Calculated minimum direct gaps for 8 crystals that contain scandium. Method r2SCAN, program GPAW. Input structures: relaxed with PBE+D3(BJ). Mean atomic mass: taken from the formula, not computed.

```
crystal     structure  mean atomic mass (u)  minimum direct gap (eV)
YScCl6             R3                 43.32                      4.6
LuScCl6            R3                 54.08                      4.5
ScGaS3           P3m1                 42.17                      1.7
ScNbP2Br2          Pm                 59.94                      1.0
ScAuBr4          C2/m                 93.59                      1.0
ScNbP2I2           Pm                 75.60                      1.0
ScCuBr2Cl2         Cm                 56.53                      0.9
ScAuSe2          P3m1                 99.97                      0.2
```

In most rows a higher mean atomic mass goes with a smaller minimum direct gap. Counterexample: mean atomic mass of ScAuBr4 is higher than that of ScCuBr2Cl2 (93.59 u, 56.53 u), yet the minimum direct gap of ScAuBr4 is larger (1.0 eV, 0.9 eV). Range of minimum direct gap: from 0.2 eV for ScAuSe2 to 4.6 eV for YScCl6. Crystals that contain chlorine: 3, mean minimum direct gap 3.3 eV. All others: mean 1.0 eV.